**Calculated transverse speed of sound, shear modulus and c-axis product of resistivity and mean free path of crystals that contain tungsten**

Here is what I got for 17 crystals that contain tungsten. The table lists their transverse speed of sound, shear modulus and c-axis product of resistivity and mean free path, all calculated with PBEsol in VASP 6.6.1.

```
crystal  structure  transverse speed of sound (km/s)  shear modulus (GPa)  c-axis product of resistivity and mean free path (×10⁻¹⁶ Ω m²)
TiW2CN2      P-6m2                               4.6               269.89                                                           106.9
NbW2CN2       P3m1                               4.1               221.99                                                            15.6
Nb2WCN2      P-6m2                               4.4               207.74                                                           141.6
Hf2WCN2       P3m1                               3.6               184.53                                                            39.1
WSiGe       P4/nmm                               3.9               169.81                                                            33.1
WMoC          P3m1                               3.5               164.06                                                             6.2
NbW2        I4/mmm                               2.8               122.99                                                            10.3
NbW2Mo        P4mm                               2.9               122.61                                                             8.1
TaWN          P3m1                               2.5               104.99                                                             5.5
TiWGe         I4mm                               3.1               103.51                                                            14.7
AlWMo         I4mm                               3.0                98.70                                                             6.9
TiCuW       P4/nmm                               2.8                91.67                                                            16.6
TaNbW2      P4/mmm                               2.3                84.26                                                             6.6
TaWGe         I4mm                               2.3                80.88                                                             5.9
Ta3W        P4/mmm                               2.0                74.12                                                             5.8
ZrWC          P3m1                               2.5                68.45                                                            31.9
Ti2NiW      P4/mmm                               2.5                60.51                                                            13.4
```

- I see a tendency for a larger c-axis product of resistivity and mean free path to come with a higher transverse speed of sound, with a few entries that don't follow it.
- One case that doesn't fit is ZrWC compared with WMoC. The c-axis product of resistivity and mean free path of ZrWC is 31.9 ×10⁻¹⁶ Ω m² and that of WMoC is 6.2 ×10⁻¹⁶ Ω m², but the transverse speed of sound of ZrWC (2.5 km/s) is lower than the 3.5 km/s of WMoC.
- I get a mean c-axis product of resistivity and mean free path of 61.7 ×10⁻¹⁶ Ω m² for the 5 crystals that contain nitrogen and 13.3 ×10⁻¹⁶ Ω m² for all others.